Below are the Young's modulus, Poisson's ratio and longitudinal speed of sound of 18 crystals that contain lead. All values were calculated with SevenNet-l3i5 in SevenNet.

| crystal | structure | Young's modulus (GPa) | Poisson's ratio | longitudinal speed of sound (km/s) |
|---|---|---|---|---|
| Sr3PbO | Pm-3m | 49.30 | 0.25 | 3.2 |
| CdPbSeS | R3m | 49.52 | 0.32 | 3.2 |
| TiSnPb2O6 | P4mm | 122.24 | 0.29 | 4.4 |
| Ge2SnPb | R3m | 31.85 | 0.39 | 3.2 |
| Pb3SeS2 | I4/mmm | 49.66 | 0.33 | 3.1 |
| SrIr2PbO6 | Pmn2_1 | 144.09 | 0.36 | 4.9 |
| NbPbO3 | cubic perovskite | 165.02 | 0.33 | 5.5 |
| HgPbO3 | R32 | 59.24 | 0.41 | 3.7 |
| Ba2PbBiS6 | C2/m | 23.41 | 0.42 | 3.3 |
| MgSnPb4S6 | P2/m | 65.46 | 0.30 | 3.7 |
| Al2PbB2O7 | R32 | 79.77 | 0.36 | 6.0 |
| LaAlPbO4 | I4mm | 126.43 | 0.35 | 5.1 |
| ZnPb3S4 | Pm-3m | 72.17 | 0.28 | 3.7 |
| Pb2Sb3AsO12 | P312 | 111.19 | 0.30 | 4.8 |
| Ba2ZrPbO6 | Fm-3m | 177.90 | 0.28 | 5.7 |
| TaAlPb2O6 | Amm2 | 240.75 | 0.27 | 5.6 |
| KPbF3 | cubic perovskite | 43.18 | 0.33 | 3.8 |
| CdFeIrPb | P4mm | 49.54 | 0.43 | 3.4 |

The lowest longitudinal speed of sound in the table belonged to Pb3SeS2 (3.1 km/s), the highest to Al2PbB2O7 (6.0 km/s). As a tendency, crystals with a higher Young's modulus also showed a higher longitudinal speed of sound. Pb3SeS2 and Ba2PbBiS6 went against this. Pb3SeS2 had the higher Young's modulus, 49.66 GPa against 23.41 GPa, but its longitudinal speed of sound, 3.1 km/s, was lower than the 3.3 km/s of Ba2PbBiS6. Averaged over the 3 crystals that contain aluminium, the longitudinal speed of sound was 5.6 km/s, compared with 4.0 km/s for the others.